We list below the density of states near the Fermi level and distance to the site's neighbours of 15 point defects in crystals that contain nitrogen. None of these numbers is measured: all come from PBE calculations run in Quantum ESPRESSO 7.5.

```json
[
  {"crystal": "TaW2CN2", "crystal structure": "Cm", "defect": "16.7% P", "DOS within 0.4 eV of the Fermi level (states/eV per atom)": 0.3, "mean distance to neighbours (Å)": 2.3529},
  {"crystal": "NbMoCN", "crystal structure": "P3m1", "defect": "Sb-doped, cell of 36 atoms", "DOS within 0.4 eV of the Fermi level (states/eV per atom)": 0.3, "mean distance to neighbours (Å)": 2.4444},
  {"crystal": "InN", "crystal structure": "rock salt", "defect": "25% V", "DOS within 0.4 eV of the Fermi level (states/eV per atom)": 0.4, "mean distance to neighbours (Å)": 2.3238},
  {"crystal": "AlIn3P2N2", "crystal structure": "Cmm2", "defect": "8.33% Hg", "DOS within 0.4 eV of the Fermi level (states/eV per atom)": 0.1, "mean distance to neighbours (Å)": 2.4702},
  {"crystal": "Zr2Hf3N5", "crystal structure": "R-3m", "defect": "20% O", "DOS within 0.4 eV of the Fermi level (states/eV per atom)": 0.3, "mean distance to neighbours (Å)": 2.3350},
  {"crystal": "MoN", "crystal structure": "P6_3/mmc", "defect": "25% Sn", "DOS within 0.4 eV of the Fermi level (states/eV per atom)": 0.3, "mean distance to neighbours (Å)": 2.7020},
  {"crystal": "ZrNbN2", "crystal structure": "P-3m1", "defect": "Se-doped, cell of 32 atoms", "DOS within 0.4 eV of the Fermi level (states/eV per atom)": 0.3, "mean distance to neighbours (Å)": 2.4537},
  {"crystal": "Hf3CN2", "crystal structure": "P-3m1", "defect": "25% B", "DOS within 0.4 eV of the Fermi level (states/eV per atom)": 0.3, "mean distance to neighbours (Å)": 2.3592},
  {"crystal": "TiN", "crystal structure": "rock salt", "defect": "C-doped, cell of 32 atoms", "DOS within 0.4 eV of the Fermi level (states/eV per atom)": 0.4, "mean distance to neighbours (Å)": 2.1066},
  {"crystal": "NbN", "crystal structure": "NiAs type", "defect": "25% Ti", "DOS within 0.4 eV of the Fermi level (states/eV per atom)": 0.3, "mean distance to neighbours (Å)": 2.1635},
  {"crystal": "ZrVCN", "crystal structure": "P3m1", "defect": "25% P", "DOS within 0.4 eV of the Fermi level (states/eV per atom)": 0.6, "mean distance to neighbours (Å)": 2.3835},
  {"crystal": "ZrN", "crystal structure": "rock salt", "defect": "6.25% P", "DOS within 0.4 eV of the Fermi level (states/eV per atom)": 0.3, "mean distance to neighbours (Å)": 2.4552},
  {"crystal": "Nb3VC2N2", "crystal structure": "P-6m2", "defect": "16.7% Bi", "DOS within 0.4 eV of the Fermi level (states/eV per atom)": 0.5, "mean distance to neighbours (Å)": 2.8042},
  {"crystal": "Ti2CN", "crystal structure": "R-3m", "defect": "25% O", "DOS within 0.4 eV of the Fermi level (states/eV per atom)": 0.4, "mean distance to neighbours (Å)": 2.2005},
  {"crystal": "TiNb2CN2", "crystal structure": "P-3m1", "defect": "Pb-doped, cell of 24 atoms", "DOS within 0.4 eV of the Fermi level (states/eV per atom)": 0.4, "mean distance to neighbours (Å)": 2.3742}
]
```

The distance to the site's neighbours ranges from 2.1066 Å for C-doped TiN up to 2.8042 Å for Nb3VC2N2 with 16.7% Bi. Knowing the distance to the site's neighbours of a crystal in this table tells us little about its density of states near the Fermi level. Of the crystals in the table, 3 contain titanium. Their mean distance to the site's neighbours is 2.2271 Å, while that of the others is 2.4373 Å.